## Values of minimum direct gaps in crystals that contain aluminium

The table lists the minimum direct gaps of 19 crystals that contain aluminium, calculated with PW91 in FLEUR. The geometries used here come from an earlier relaxation with PBE. The column for mean atomic mass reflects only the formula of each crystal, not any calculated property.

```
crystal                    mean atomic mass (u)  minimum direct gap (eV)
Al2GaP2N (I-4m2)                          33.27                     0.39
Al3BAs2P2 (Pmm2)                          37.94                     0.72
YAlInN3 (I4mm)                            45.45                     0.87
InAlN2 (P3m1)                             42.45                     0.91
AlGa3As2P2 (Amm2)                         55.99                     0.98
Sc5Al2N7 (R-3m)                           26.91                     1.31
AlTlH4 (C2/c)                             39.23                     1.55
ScAlN2 (R-3m)                             24.99                     1.56
Al4GaP5 (I-4m2)                           33.25                     1.71
Al2GaInN4 (P-42m)                         36.82                     1.79
AlInO3 (R-3c)                             37.96                     1.99
AlBiO3 (cubic perovskite)                 56.79                     1.99
AlH3 (R-3c)                                7.50                     2.25
LaAlO3 (P3m1)                             42.78                     2.52
LaAl2BiO6 (P-3m1)                         49.78                     2.52
Al2S3 (R-3c)                              30.03                     2.73
LaAl2BiO6 (P4/mmm)                        49.78                     3.13
Sc3AlO6 (R3)                              25.78                     4.41
YAlO3 (Pnma)                              32.78                     5.77
```

The table shows no clear relation between the minimum direct gap and the mean atomic mass.